Calculations with r2SCAN in GPAW 26.7.0 supply the elastic constant C12, lattice parameter a and Poisson's ratio of the 6 crystals of space group I-42m that contain selenium shown below.

| crystal | C12 (GPa) | a (Å) | Poisson's ratio |
|---|---|---|---|
| NbCu3Se4 | 63.4 | 5.611 | 0.394 |
| Mg2AlCuSe4 | 49.4 | 5.774 | 0.334 |
| GaAgHg2Se4 | 48.2 | 6.103 | 0.372 |
| Mg2AlAgSe4 | 46.8 | 5.999 | 0.351 |
| InCd2AgSe4 | 46.6 | 6.145 | 0.374 |
| NaMg2AlSe4 | 35.3 | 6.263 | 0.353 |

Comparison of the Poisson's ratio with the elastic constant C12 reveals no consistent tendency in either direction. Of the crystals listed, 3 contain magnesium. Their mean Poisson's ratio is 0.346, compared with 0.380 for the others.